Listed below are 10 crystals that contain germanium with their band gap, volume per atom and effective electron mass, calculated in VASP at the PBE level.

| crystal | structure | band gap (eV) | volume per atom (Å³) | electron mass (mₑ) |
|---|---|---|---|---|
| SiGe3S8 | C2 | 1.6 | 24.6 | 0.64 |
| Ge5SnN8 | F-43m | 1.4 | 10.8 | 0.15 |
| HfSiGeSnO8 | Pmmm | 1.3 | 10.9 | 0.29 |
| Li2In2SiGe3O12 | P1 | 2.7 | 12.4 | 0.37 |
| Si2GeSnO8 | P-1 | 2.2 | 9.5 | 0.30 |
| HfGeSn2N4 | Cm | 1.3 | 15.8 | 0.53 |
| ZnGeO2 | Cmc2_1 | 1.3 | 12.3 | 0.36 |
| Si2GePbN4O2 | P1 | 1.6 | 14.4 | 0.59 |
| SiGeSnSe6 | Cc | 1.1 | 29.9 | 0.33 |
| Si3GeO8 | P-4m2 | 4.6 | 18.2 | 0.58 |

- SiGe3S8 shows the largest effective electron mass in the table, 0.64 mₑ. The smallest effective electron mass, 0.15 mₑ, belongs to Ge5SnN8.
- Ordering the crystals by volume per atom shows that the effective electron mass is generally larger where the volume per atom is larger.
- Compared with Si2GePbN4O2, SiGeSnSe6 has a larger volume per atom (29.9 Å³ against 14.4 Å³) but an effective electron mass that is smaller (0.33 mₑ against 0.59 mₑ). This pair runs against the tendency.
- Splitting the table gives 5 crystals that contain tin, with a mean effective electron mass of 0.32 mₑ. The other crystals average 0.51 mₑ.